Calculations with MACE-MPA-0 in MACE 0.3.16 were carried out for 12 crystals of three elements. The table gives the resulting minimum optical phonon frequency and Poisson's ratio.

| crystal | structure | min. optical phonon at Γ (cm⁻¹) | Poisson's ratio |
|---|---|---|---|
| TiNbN2 | Imma | -56.52 | 0.314 |
| GePb3C2 | P3m1 | 32.74 | 0.361 |
| Co3Bi2Te2 | C2/m | 42.60 | 0.299 |
| MgTiS3 | P1 | 52.88 | 0.202 |
| Mg4Bi2O | I4/mmm | 54.67 | 0.234 |
| Sr3SiO | Pm-3m | 61.00 | 0.188 |
| MgGa2N2 | R-3m | 71.72 | 0.273 |
| TiAlAg | P3m1 | 74.06 | 0.373 |
| Fe3Ni2Pt | C2/m | 118.05 | 0.321 |
| CoNiB | Fmmm | 124.50 | 0.306 |
| HfSiO4 | Cmmm | 145.16 | 0.263 |
| B2PN | Cm | 218.62 | 0.269 |

Within this set, the minimum optical phonon frequency shows no evident dependence on the Poisson's ratio.

For clarity: imaginary phonon frequencies are recorded in the table as negative numbers. A structure with such frequencies is not stable in the form considered.